### Survey of crystals that contain oxygen: transverse speed of sound and elastic constant C12

Below are 12 crystals that contain oxygen with their transverse speed of sound and elastic constant C12. Every value comes from a PET-OMat-S calculation in UPET 0.3.1.

| crystal | structure | transverse speed of sound (km/s) | C12 (GPa) |
|---|---|---|---|
| Mn2Ni3O5 | R-3m | 3.8 | 111 |
| Ba3SrO4 | Pm-3m | 2.6 | 42 |
| CdCu2O3 | P3m1 | 1.6 | 95 |
| Fe2SnPbO6 | R3 | 2.7 | 114 |
| PbZrO3 | cubic perovskite | 3.2 | 86 |
| TiSiO4 | I-4m2 | 4.9 | 123 |
| MnZnSn2O6 | R3 | 2.7 | 123 |
| RbRu2O6 | Fd-3m | 3.9 | 72 |
| LaCrSO2 | P4/mmm | 3.5 | 131 |
| CaCrB2O6 | R-3 | 3.9 | 94 |
| BaCaMn2O6 | P4/mmm | 3.6 | 47 |
| SrCuO2 | P4/mmm | 3.4 | 119 |

The elastic constant C12 ranges from 42 GPa for Ba3SrO4 to 131 GPa for LaCrSO2. Sorting by transverse speed of sound leaves the elastic constant C12 without a recognisable pattern. Not all of these crystals are necessarily accessible. Calculations like these cannot decide that, and some structures exist only on paper.